### Results for crystals that contain oxygen: band gaps

For this table we calculated the band gaps of 10 crystals that contain oxygen, using PBE as implemented in CP2K. The geometries going into these calculations come from a prior relaxation with LDA. Unlike the other columns, the mean atomic mass is worked out from the formula alone.

| crystal | structure | mean atomic mass (u) | band gap (eV) |
|---|---|---|---|
| TaNO | P2_1/c | 70.3 | 2.0 |
| ZrHf2Ge3O9 | P4/mmm | 54.0 | 1.5 |
| TiTa2NbO8 | Cmm2 | 52.6 | 0.0 |
| ZrHf2TiO8 | P-4m2 | 52.0 | 2.2 |
| Sr2HfTiO6 | P4mm | 49.8 | 2.7 |
| MoSnO4 | Cmmm | 46.4 | 0.0 |
| K2TaNbO6 | P4/mmm | 44.8 | 1.6 |
| Mn2CO | R-3m | 34.5 | 0.0 |
| Si2SnO6 | C222 | 30.1 | 3.6 |
| Al4GaCuO8 | F-43m | 26.4 | 0.0 |

Knowing the band gap of a crystal here tells you little about its mean atomic mass.